For 8 films that contain tungsten, the table gives the mean nearest-neighbour distance, surface energy and work function as calculated in Quantum ESPRESSO 7.5 at the PBE level.

```
crystal,crystal structure,film,mean nearest-neighbour distance (Å),surface energy (J/m²),work function (eV)
VWN2(100),Imm2,8.5 Å,2.059,2.522,4.458
WMoSi4(100),C2/m,7.9 Å,2.547,2.362,4.479
CoWP(010),Pnma,3.8 Å,2.296,2.254,4.534
TiW(010),Cmmm,13.7 Å,2.712,2.429,4.563
Ta2WMo3(010),Amm2,9.2 Å,2.729,2.723,4.623
NbW2(010),Fmmm,9.1 Å,2.730,2.902,4.619
VWO4(010),Cmmm,10.3 Å,1.943,0.758,4.952
WP2(100),C2/m,11.2 Å,2.422,1.514,4.682
```

Crystals with a larger mean nearest-neighbour distance mostly have a higher surface energy as well. WMoSi4(100) and VWN2(100) run counter to this tendency. The mean nearest-neighbour distance of WMoSi4(100) (2.547 Å) exceeds that of VWN2(100) (2.059 Å), whereas the surface energy of WMoSi4(100) (2.362 J/m²) is lower than that of VWN2(100) (2.522 J/m²). Of all entries, NbW2(010) has the highest surface energy (2.902 J/m²) and VWO4(010) the lowest surface energy (0.758 J/m²).